Calculated mean nearest-neighbour distance and surface energy of films with (11-20) faces

Calculated with PET-OMat-S+D3(BJ) in UPET, the mean nearest-neighbour distance and surface energy of 9 films with (11-20) faces are collected in the table below.

<table>
<tr><th>crystal</th><th>crystal structure</th><th>film</th><th>mean nearest-neighbour distance (Å)</th><th>surface energy (J/m²)</th></tr>
<tr><td>Zn3CdSe2S2(11-20)</td><td>P3m1</td><td>8.0 Å</td><td>2.371</td><td>0.45</td></tr>
<tr><td>AlInSe3(11-20)</td><td>R3c</td><td>6.6 Å</td><td>2.480</td><td>0.52</td></tr>
<tr><td>Al2Ga3P5(11-20)</td><td>R3m</td><td>7.8 Å</td><td>2.337</td><td>1.08</td></tr>
<tr><td>CdS(11-20)</td><td>wurtzite</td><td>8.2 Å</td><td>2.495</td><td>0.51</td></tr>
<tr><td>NaCoO2(11-20)</td><td>R-3m</td><td>4.3 Å</td><td>1.957</td><td>1.46</td></tr>
<tr><td>MgCdTe2(11-20)</td><td>P3m1</td><td>4.5 Å</td><td>2.757</td><td>0.36</td></tr>
<tr><td>ZrRuN2(11-20)</td><td>R-3m</td><td>10.0 Å</td><td>2.130</td><td>3.17</td></tr>
<tr><td>GaInN2(11-20)</td><td>P3m1</td><td>8.4 Å</td><td>1.971</td><td>1.56</td></tr>
<tr><td>In5SbP4(11-20)</td><td>R3m</td><td>6.4 Å</td><td>2.579</td><td>0.71</td></tr>
</table>

Mean nearest-neighbour distance and surface energy tend to move in opposite directions here, with some exceptions. One exception: In5SbP4(11-20) has the larger mean nearest-neighbour distance (2.579 Å against 2.371 Å for Zn3CdSe2S2(11-20)), yet its surface energy (0.71 J/m²) is higher than that of Zn3CdSe2S2(11-20) (0.45 J/m²). Splitting the table, the 3 crystals that contain cadmium average 0.44 J/m² in surface energy, while the remaining ones average 1.42 J/m².